## Exercise: formation energy and volume per atom across crystals that contain niobium

Using VASP 6.6.1 with PBEsol, formation energy and volume per atom were computed for 7 crystals that contain niobium, and these values make up the table below. Only the mean atomic mass was obtained without calculation, simply from the formula.

```
crystal    structure  formation energy (eV/atom)  volume per atom (Å³)  mean atomic mass (u)
CaMg14Nb       P-6m2                      0.1000                  22.7                 29.58
Nb3V2N5         R-3m                     −1.1791                   9.7                 45.06
Ta3NbV2N3         P1                     −1.0484                  12.2                 86.63
NbAl         WC type                     −0.1776                  16.9                 59.94
HfTiNb2N4       P2/m                     −1.6027                  10.4                 58.52
TaNb5AsP5         Cm                     −1.0277                  15.8                 72.94
TaNb4P5        P-6m2                     −1.0760                  15.6                 70.74
```

At the top of the range stands CaMg14Nb, with a formation energy of 0.1000 eV/atom. At the bottom stands HfTiNb2N4, with −1.6027 eV/atom. As a rule, though not without exceptions, a larger volume per atom goes together with a higher formation energy in this table.

HfTiNb2N4 runs against this trend. Its volume per atom is larger than that of Nb3V2N5 (10.4 Å³ against 9.7 Å³), yet its formation energy is lower (−1.6027 eV/atom against −1.1791 eV/atom). Averaged over the 3 crystals that contain nitrogen, the formation energy comes to −1.2767 eV/atom, compared with −0.5453 eV/atom for the rest.